The table below lists density, elastic constant C33, shear modulus and maximum zone-centre phonon frequency without LO shift for 12 crystals of three elements, all calculated with MACE-MPA-0 in MACE.

| crystal | density (g/cm³) | C33 (GPa) | shear modulus (GPa) | max. phonon at Γ, no LO shift (cm⁻¹) |
|---|---|---|---|---|
| Zn3Ni2Cu (P4/mmm) | 8.43 | 154 | 48.4 | 224.8 |
| LiAg7O4 (R-3m) | 6.34 | 58 | 4.6 | 681.6 |
| MnFeGe4 (I422) | 7.39 | 168 | 47.9 | 200.7 |
| Fe4Si3C (R3) | 6.71 | 352 | 80.7 | 494.7 |
| GePbC (P3m1) | 8.15 | 82 | 11.0 | 588.5 |
| Zr4CoAu (I422) | 8.57 | 190 | 24.1 | 208.4 |
| WMoB2 (I4_1md) | 11.95 | 558 | 214.9 | 626.7 |
| YGaO3 (R32) | 5.50 | 212 | 58.7 | 601.0 |
| AlPO4 (I-4) | 2.06 | 62 | 23.5 | 1084.6 |
| ZrTaCu (I4mm) | 10.54 | 144 | 30.5 | 157.1 |
| Ni6Sn2B (P-62m) | 8.81 | 167 | 38.4 | 493.8 |
| CaZn3O4 (P3m1) | 4.53 | 162 | 23.1 | 544.6 |

If you compare crystals two at a time, the one with the higher shear modulus mostly also has the higher elastic constant C33. The tendency does not hold for Zn3Ni2Cu compared with Zr4CoAu. Although the shear modulus of Zn3Ni2Cu is higher, at 48.4 GPa against 24.1 GPa, its elastic constant C33 of 154 GPa is lower than the 190 GPa of Zr4CoAu. Looking at the elastic constant C33, WMoB2 sits at the top with 558 GPa, while LiAg7O4 is at the bottom with 58 GPa.